# Transverse speed of sound and elastic constant C11 across a set of crystals that contain nickel

Using LAMMPS 22 Jul 2025 at the EAM level, we computed the transverse speed of sound and elastic constant C11 of 12 crystals that contain nickel. The table collects these results.

| crystal | transverse speed of sound (km/s) | C11 (GPa) |
|---|---|---|
| TiNiWMo (F-43m) | 2.672 | 255.8 |
| CoNi3Ag4 (R3m) | 2.067 | 193.4 |
| Co5Ni2Pt3 (P3m1) | 2.093 | 263.3 |
| Fe2CoNi2 (I4mm) | 2.514 | 254.9 |
| NiAu7 (Fm-3m) | 1.351 | 193.3 |
| CoNiCu (P3m1) | 2.810 | 275.9 |
| Co3Ni2Pd5 (P3m1) | 2.266 | 258.7 |
| NiAg (P3m1) | 1.978 | 163.3 |
| Fe2Ni3Au3 (P-4m2) | 1.649 | 157.3 |
| Co5Ni2Cu (P3m1) | 2.769 | 268.0 |
| Ni3Au (R-3m) | 1.828 | 194.6 |
| Co9Ni2Pt (P4/mmm) | 2.447 | 221.7 |

The elastic constant C11 is highest for CoNiCu, at 275.9 GPa, and lowest for Fe2Ni3Au3, at 157.3 GPa. Compare the elastic constant C11 with the transverse speed of sound: where one is higher, the other is usually higher too. Compare Co5Ni2Pt3 with Fe2CoNi2. Although Co5Ni2Pt3 has the higher elastic constant C11 of the two (263.3 GPa against 254.9 GPa), its transverse speed of sound of 2.093 km/s is lower than the 2.514 km/s of Fe2CoNi2. If we take only the 3 crystals that contain gold, we find a mean elastic constant C11 of 181.7 GPa, compared with 239.4 GPa for all others. With an elastic constant C11 of 193.4 GPa and 193.3 GPa, CoNi3Ag4 and NiAu7 are almost alike in this respect. Their transverse speed of sound is not: 2.067 km/s against 1.351 km/s.